Calculations with PET-MAD-S 1.6 in UPET have now been completed for 11 crystals that contain nitrogen, and the table presents the resulting density, mean nearest-neighbour distance and formation energy. The mean atomic mass is included for reference. It is obtained from the formula and does not depend on the calculations.

| crystal | structure | density (g/cm³) | mean atomic mass (u) | mean nearest-neighbour distance (Å) | formation energy (eV/atom) |
|---|---|---|---|---|---|
| Ca3MgC4N8 | R-3m | 2.32 | 19.0 | 1.513 | -0.9897 |
| B3AsN2 | Imm2 | 4.60 | 22.6 | 1.680 | -0.3013 |
| In5BN6 | P31m | 6.91 | 55.7 | 1.908 | -0.1449 |
| Y2In3N5 | Immm | 7.32 | 59.2 | 2.345 | -0.7640 |
| Zr5NbN6 | C2/m | 7.32 | 52.8 | 2.263 | -1.8331 |
| ZrNb4N5 | Immm | 7.96 | 53.3 | 2.204 | -1.2996 |
| InN | WC type | 8.18 | 64.4 | 2.363 | 0.4143 |
| Zr2HfTiNb2N6 | Amm2 | 8.35 | 56.6 | 2.190 | -1.6782 |
| Zr2HfNbN4 | Cmmm | 9.03 | 63.7 | 2.256 | -1.7503 |
| Mo3N2 | R-3m | 9.35 | 63.2 | 2.144 | -0.1961 |
| Hf2TaN3 | P-6m2 | 14.14 | 96.7 | 2.250 | -1.5114 |

At the upper end of the range, InN reaches a formation energy of 0.4143 eV/atom. At the lower end stands Zr5NbN6, with -1.8331 eV/atom. No clear relation between density and formation energy is apparent in this table. For the 4 entries that contain niobium, the mean formation energy amounts to -1.6403 eV/atom, as against -0.4990 eV/atom for the remainder.